Films that contain magnesium with their computed band gap, ionisation energy and electron affinity

The table below lists the band gap, ionisation energy and electron affinity of 6 films that contain magnesium. All values were calculated with PBEsol+D3(BJ) in GPAW. Be aware that the structures were not relaxed with the same method. The relaxation was done earlier with PBE.

```
crystal	crystal structure	film	band gap (eV)	ionisation energy (eV)	electron affinity (eV)
Mg2ZnSnO4(001)	–	9 Å, Sn at the surface	1.847	4.617	2.8
MgZnO2(001)	–	9 Å, Zn at the surface	1.266	4.669	3.4
MgO(001)	rock salt	17.0 Å	3.741	5.376	1.6
MgSiO3(001)	C2/c	9.9 Å	2.824	6.187	3.4
MgZnSeS(11-20)	P3m1	8.1 Å	2.523	6.202	3.7
MgZnF4(100)	P-42_1m	9.5 Å	4.467	8.915	4.4
```

By and large, the electron affinity and the ionisation energy rise together here: where the electron affinity is larger, the ionisation energy is usually higher too. There are exceptions, Mg2ZnSnO4(001) among them. Its electron affinity (2.8 eV) is larger than that of MgO(001) (1.6 eV), while its ionisation energy (4.617 eV) is lower than that of MgO(001) (5.376 eV). Of all entries, MgZnF4(100) has the highest ionisation energy (8.915 eV) and Mg2ZnSnO4(001) has the lowest ionisation energy (4.617 eV).